**Calculated mean nearest-neighbour distance and surface energy of films that contain tungsten**

The following table holds calculated values of the mean nearest-neighbour distance and surface energy for 12 films that contain tungsten. The calculations were done with PET-OMAD-S in UPET 0.3.1.

<table>
<tr><th>crystal</th><th>crystal structure</th><th>film</th><th>mean nearest-neighbour distance (Å)</th><th>surface energy (J/m²)</th></tr>
<tr><td>WPbO4(001)</td><td>I4_1/a</td><td>9.2 Å</td><td>1.9177</td><td>0.303</td></tr>
<tr><td>IrWO4(010)</td><td>Cmmm</td><td>10.0 Å</td><td>1.9539</td><td>0.977</td></tr>
<tr><td>NbWO4(100)</td><td>Cmmm</td><td>14.1 Å</td><td>1.9617</td><td>1.557</td></tr>
<tr><td>WGe2(110)</td><td>I4/mmm</td><td>4.7 Å</td><td>2.5923</td><td>1.675</td></tr>
<tr><td>WMoN2(100)</td><td>Imm2</td><td>7.2 Å</td><td>2.0996</td><td>2.017</td></tr>
<tr><td>NbWSi4(100)</td><td>C2/m</td><td>12.0 Å</td><td>2.5842</td><td>2.141</td></tr>
<tr><td>Ta4WC5(100)</td><td>I4/m</td><td>10.6 Å</td><td>2.1130</td><td>2.180</td></tr>
<tr><td>WSiGe(100)</td><td>I4mm</td><td>4.9 Å</td><td>2.4874</td><td>2.313</td></tr>
<tr><td>CoWP(100)</td><td>Pnma</td><td>5.8 Å</td><td>2.2521</td><td>3.029</td></tr>
<tr><td>HfVWC3(11-20)</td><td>P3m1</td><td>4.7 Å</td><td>2.0730</td><td>3.252</td></tr>
<tr><td>NbW(100)</td><td>Cmmm</td><td>11.3 Å</td><td>2.7026</td><td>3.324</td></tr>
<tr><td>W4Mo(010)</td><td>Fmmm</td><td>6.8 Å</td><td>2.6735</td><td>3.442</td></tr>
</table>

A tendency can be seen for the mean nearest-neighbour distance to be larger where the surface energy is higher. This does not hold for HfVWC3(11-20) and WGe2(110). The surface energy of HfVWC3(11-20) is higher (3.252 J/m² against 1.675 J/m²), but its mean nearest-neighbour distance is smaller, at 2.0730 Å against 2.5923 Å. The largest mean nearest-neighbour distance in the table is found for NbW(100) (2.7026 Å), and the smallest for WPbO4(001) (1.9177 Å).